Computed volume per atom, minimum optical phonon frequency, shear modulus and bulk modulus of crystals that contain selenium

The table lists the volume per atom, minimum optical phonon frequency, shear modulus and bulk modulus of 11 crystals that contain selenium, which we calculate with MACE-MPA-0+D3(BJ) in MACE 0.3.16.

| crystal | structure | volume per atom (Å³) | min. optical phonon at Γ (cm⁻¹) | shear modulus (GPa) | bulk modulus (GPa) |
|---|---|---|---|---|---|
| Hf3Se5S | P31m | 23.43 | 53.86 | 27 | 35.5 |
| CdHgSeS | R3m | 27.47 | 25.06 | 10 | 49.8 |
| GaInSeS | P-6m2 | 25.98 | 20.82 | 16 | 27.9 |
| MoTeSe | R3m | 22.11 | 126.33 | 27 | 53.1 |
| Zr2SeS3 | P3m1 | 23.02 | 20.37 | 20 | 41.2 |
| CdSe | wurtzite | 28.96 | 29.56 | 12 | 44.1 |
| Pt2SnSe3S3 | Cm | 21.41 | 58.72 | 23 | 51.5 |
| Mg5Zn3Se8 | R3m | 19.36 | 35.82 | 44 | 74.0 |
| HfSn3Se3S5 | Pm | 23.15 | 24.66 | 22 | 36.7 |
| GaIn3Se2S2 | P3m1 | 27.20 | 21.36 | 18 | 31.2 |
| As4Te4SeS | P2/m | 26.48 | 51.34 | 8 | 24.8 |

At 44 GPa, the shear modulus of Mg5Zn3Se8 exceeds that of every other crystal here, and at 8 GPa, the shear modulus of As4Te4SeS falls below all the rest. A higher shear modulus tends to go with a smaller volume per atom in this set. One exception involves Hf3Se5S and Zr2SeS3. The shear modulus of Hf3Se5S is higher (27 GPa against 20 GPa), but its volume per atom is larger (23.43 Å³ against 23.02 Å³). Splitting the table, we find a mean shear modulus of 18 GPa for the 8 crystals that contain sulfur and of 28 GPa for all others.